Table of bulk modulus and density for crystals that contain selenium

For 9 crystals that contain selenium, I calculated the bulk modulus and density with PBE+D3(BJ) in VASP. The results are in the table below. Calculations of this kind do not show whether all of these crystals can actually be made, and some of them exist only on paper.

```
crystal    structure  bulk modulus (GPa)  density (g/cm³)
Bi2Te2Se        R-3m                  38            7.879
Mo2TeSe3       P-3m1                  54            7.413
ZrHfSe4         P2/m                  37            6.669
ZrSiSe        P4/nmm                 120            6.110
Cu2WSe2S2       Fmm2                  32            5.852
Sn2TeSeS2       P3m1                  35            5.604
Zr3Se4S2        C2/m                  37            5.105
Ga4Te2SeS         Cm                  29            5.069
Ga2SeS           R3m                  33            4.537
```

In the table, Bi2Te2Se has the highest density and Ga2SeS the lowest density, with values of 7.879 g/cm³ and 4.537 g/cm³ respectively. The bulk modulus and the density tend to rise together: crystals with a higher bulk modulus mostly show a higher density. For ZrSiSe and Bi2Te2Se the tendency is reversed. The bulk modulus is 120 GPa for ZrSiSe and 38 GPa for Bi2Te2Se, while the density is 6.110 g/cm³ and 7.879 g/cm³, so that the density of ZrSiSe is lower despite its higher bulk modulus. Another exception is Zr3Se4S2, whose bulk modulus of 37 GPa is higher than that of Cu2WSe2S2 (32 GPa), while its density (5.105 g/cm³) is nonetheless lower than the value for Cu2WSe2S2 (5.852 g/cm³).